Calculations with vdW-DF-cx in SIESTA 5.4.2 give the mean nearest-neighbour distance and band gap for each of the 9 crystals that contain lanthanum in the table. The calculations say nothing about whether all of these crystals can be made. Some of them have so far only been described on paper.

| crystal | structure | mean nearest-neighbour distance (Å) | band gap (eV) |
|---|---|---|---|
| LaS | rock salt | 2.92 | 0.0 |
| LaTe | rock salt | 3.21 | 0.0 |
| LaNi2Ge2 | I4/mmm | 2.55 | 0.0 |
| LaSi2 | I4_1/amd | 2.63 | 0.0 |
| RbLaMgMoO6 | F-43m | 2.11 | 1.9 |
| LaCuO2 | R-3m | 1.97 | 2.6 |
| LaAl2BiO6 | P4_2/mcm | 2.03 | 2.8 |
| NaLaHf2O6 | Amm2 | 2.17 | 3.5 |
| La2AlInO6 | R-3 | 2.04 | 4.0 |

The largest mean nearest-neighbour distance belongs to LaTe, at 3.21 Å. The smallest mean nearest-neighbour distance belongs to LaCuO2, at 1.97 Å. On the whole, the band gap and the mean nearest-neighbour distance move in opposite directions: where the band gap is larger, the mean nearest-neighbour distance is mostly smaller. An exception can be seen in NaLaHf2O6 and LaCuO2. With a band gap of 3.5 eV against 2.6 eV, NaLaHf2O6 has the larger band gap, and still its mean nearest-neighbour distance is larger: 2.17 Å against 1.97 Å for LaCuO2.